## A data brief on crystals that contain germanium: volume per atom, minimum direct gap and density

For 13 crystals that contain germanium, the volume per atom, minimum direct gap and density were calculated with r2SCAN, using the unnamed code, and are listed in the table. The mean atomic mass comes from the formula of each crystal rather than from the calculations.

```
crystal,structure,mean atomic mass (u),volume per atom (Å³),minimum direct gap (eV),density (g/cm³)
Sr2ZrGeO6,Fm-3m,43.51,12.444,4.84,5.806
GeO2,P3_121,34.88,13.587,4.27,4.263
GeO2,C222_1,34.88,16.185,4.27,3.578
Zr2TiGeO8,Cmm2,35.91,11.324,2.64,5.266
SiGe4SnN8,R3m,39.24,10.160,2.06,6.413
Ge3Sn9O16,C222,55.08,15.205,1.84,6.015
ZnGeS3,R-3,46.84,19.784,1.47,3.931
ZnAu2GeTe2Se2,P1,118.14,27.543,1.45,7.122
SiGe5,Imm2,65.21,22.305,0.93,4.854
Si3Ge4Sn,I-42m,61.69,22.925,0.78,4.468
SrGeS3,R32,51.29,23.863,0.59,3.569
Si3Ge4Sn,P-4m2,61.69,22.985,0.49,4.456
NaGeI3,cubic perovskite,95.26,39.938,0.38,3.961
```

On the whole, the minimum direct gap and the volume per atom move in opposite directions: a larger minimum direct gap mostly goes with a smaller volume per atom. For GeO2 (P3_121) and SiGe4SnN8, the relation is reversed. The minimum direct gap of GeO2 (P3_121) is larger (4.27 eV against 2.06 eV), but its volume per atom is larger (13.587 Å³ against 10.160 Å³). The 5 crystals that contain oxygen have a mean volume per atom of 13.749 Å³, while the others have a mean of 23.688 Å³.